### A comparison of energy above the bulk and mean nearest-neighbour distance in single layers

The table below lists the energy above the bulk and mean nearest-neighbour distance of 9 single layers, calculated with r2SCAN+D3(BJ)-ATM in the unnamed plane-wave code.

```
crystal	energy above the bulk (J/m²)	mean nearest-neighbour distance (Å)
CaCdBr4	0.15	2.81
GaInTe2	0.20	2.68
Bi2Sb2Te3Se3	0.25	2.90
CuSnO2	0.26	2.00
Sn2O3	0.29	2.07
WS2	0.32	2.41
ReMoS4	0.34	2.38
Ta5Te2	0.46	2.87
MoPBr	0.68	2.51
```

With a mean nearest-neighbour distance of 2.90 Å, Bi2Sb2Te3Se3 stands at the top of the set. CuSnO2 stands at the bottom, with 2.00 Å. No clear relation between energy above the bulk and mean nearest-neighbour distance is apparent in this table.